Listed below are 11 films with (010) faces that contain tin together with their work function, surface energy and density of states near the Fermi level, as calculated in the unnamed code at the PBE level.

```json
[
  {"crystal": "AuPdSn8(010)", "crystal structure": "C222", "film": "11.8 Å", "work function (eV)": 4.00, "surface energy (J/m²)": 0.3, "DOS within 0.2 eV of the Fermi level (states/eV per atom)": 0.47},
  {"crystal": "VSn2(010)", "crystal structure": "Fddd", "film": "7.1 Å", "work function (eV)": 4.11, "surface energy (J/m²)": 1.0, "DOS within 0.2 eV of the Fermi level (states/eV per atom)": 0.91},
  {"crystal": "CuSn4(010)", "crystal structure": "Ccce", "film": "6.0 Å", "work function (eV)": 3.77, "surface energy (J/m²)": 0.3, "DOS within 0.2 eV of the Fermi level (states/eV per atom)": 0.55},
  {"crystal": "CuAuSn2(010)", "crystal structure": "Imm2", "film": "5.3 Å", "work function (eV)": 4.34, "surface energy (J/m²)": 0.9, "DOS within 0.2 eV of the Fermi level (states/eV per atom)": 0.64},
  {"crystal": "Cu3AuSn4(010)", "crystal structure": "C2/m", "film": "4.3 Å", "work function (eV)": 4.37, "surface energy (J/m²)": 0.7, "DOS within 0.2 eV of the Fermi level (states/eV per atom)": 0.41},
  {"crystal": "Nb2VSn(010)", "crystal structure": "Ama2", "film": "7.3 Å", "work function (eV)": 4.44, "surface energy (J/m²)": 2.0, "DOS within 0.2 eV of the Fermi level (states/eV per atom)": 1.14},
  {"crystal": "Si3Ge3Sn2C2(010)", "crystal structure": "Cm", "film": "7.5 Å", "work function (eV)": 4.44, "surface energy (J/m²)": 0.7, "DOS within 0.2 eV of the Fermi level (states/eV per atom)": 0.17},
  {"crystal": "CuAuSn8(010)", "crystal structure": "C222", "film": "12.2 Å", "work function (eV)": 4.01, "surface energy (J/m²)": 0.3, "DOS within 0.2 eV of the Fermi level (states/eV per atom)": 0.51},
  {"crystal": "NbSn2(010)", "crystal structure": "Fddd", "film": "7.4 Å", "work function (eV)": 4.07, "surface energy (J/m²)": 1.1, "DOS within 0.2 eV of the Fermi level (states/eV per atom)": 0.71},
  {"crystal": "InSn(010)", "crystal structure": "Cmme", "film": "4.6 Å", "work function (eV)": 4.03, "surface energy (J/m²)": 0.4, "DOS within 0.2 eV of the Fermi level (states/eV per atom)": 0.76},
  {"crystal": "CoAgSn2(010)", "crystal structure": "Pmn2_1", "film": "13.8 Å", "work function (eV)": 4.43, "surface energy (J/m²)": 0.6, "DOS within 0.2 eV of the Fermi level (states/eV per atom)": 0.68}
]
```

As a general trend, a crystal with a larger work function tends to have a higher surface energy too. The trend does not hold for CoAgSn2(010) and NbSn2(010). Although the work function of CoAgSn2(010) is larger (4.43 eV against 4.07 eV), its surface energy of 0.6 J/m² is lower than the 1.1 J/m² of NbSn2(010). The crystals Nb2VSn(010) and CoAgSn2(010) have nearly the same work function (4.44 eV and 4.43 eV) but clearly different surface energies (2.0 J/m² and 0.6 J/m²).